A comparison of formation energy, mean nearest-neighbour distance and Fermi velocity across crystals of space group P-6m2

The following table lists 9 crystals of space group P-6m2 together with their formation energy, mean nearest-neighbour distance and Fermi velocity, values that were obtained from PBE calculations carried out in Quantum ESPRESSO.

```
crystal  formation energy (eV/atom)  mean nearest-neighbour distance (Å)  mean Fermi velocity (×10⁵ m/s)
Ni2CuRu                      0.1001                                2.543                            3.10
CoRu2Mo                      0.1341                                2.613                            3.48
LaAuO2                      -1.7084                                2.400                            3.08
Pd2BiSb                     -0.3520                                2.817                            7.84
TaMnN2                      -0.5488                                2.155                            2.11
SrAlSi                      -0.4008                                2.782                            5.74
LiLaAg                      -0.1555                                2.950                            3.20
Cu3Mo                        0.1995                                2.592                            5.05
TiWN2                       -1.0194                                2.158                            2.37
```

Of all the crystals listed, Pd2BiSb shows the highest Fermi velocity (7.84 ×10⁵ m/s), while the lowest Fermi velocity belongs to TaMnN2 (2.11 ×10⁵ m/s). There is a general tendency for the mean nearest-neighbour distance to increase along with the Fermi velocity: a higher Fermi velocity usually goes together with a larger mean nearest-neighbour distance. An exception can be seen in SrAlSi compared with LiLaAg, since SrAlSi has a higher Fermi velocity (5.74 ×10⁵ m/s as opposed to 3.20 ×10⁵ m/s) but a smaller mean nearest-neighbour distance (2.782 Å as opposed to 2.950 Å).